### Computed elastic constant C13, elastic constant C33 and Poisson's ratio for crystals of two elements

Below are 11 crystals of two elements. The elastic constant C13, elastic constant C33 and Poisson's ratio shown for them are PBE+D3 results from CP2K.

| crystal | C13 (GPa) | C33 (GPa) | Poisson's ratio |
|---|---|---|---|
| BaLi2 (P6/mmm) | 7.3 | 11 | 0.238 |
| BaSb2 (P6/mmm) | 12.2 | 40 | 0.361 |
| P2Se3 (R-3m) | 17.8 | 34 | 0.233 |
| SiPb3 (P3m1) | 19.4 | 53 | 0.336 |
| HgTe (wurtzite) | 26.7 | 66 | 0.374 |
| CdTe (wurtzite) | 27.5 | 66 | 0.365 |
| Ba2S3 (I4_1md) | 27.7 | 75 | 0.320 |
| SiC (wurtzite) | 47.4 | 550 | 0.159 |
| SiC (P6_3mc) | 49.9 | 552 | 0.157 |
| Ba2O3 (I4_1md) | 50.3 | 111 | 0.312 |
| ZnO (wurtzite) | 92.7 | 199 | 0.367 |

In the table, HgTe has the highest Poisson's ratio. That value is 0.374. At the other end sits SiC (P6_3mc), with 0.157. The elastic constant C33 and the Poisson's ratio do not track each other here. Knowing one tells you little about the other. 3 of the crystals contain silicon. Their average Poisson's ratio comes to 0.217. The other crystals average 0.321.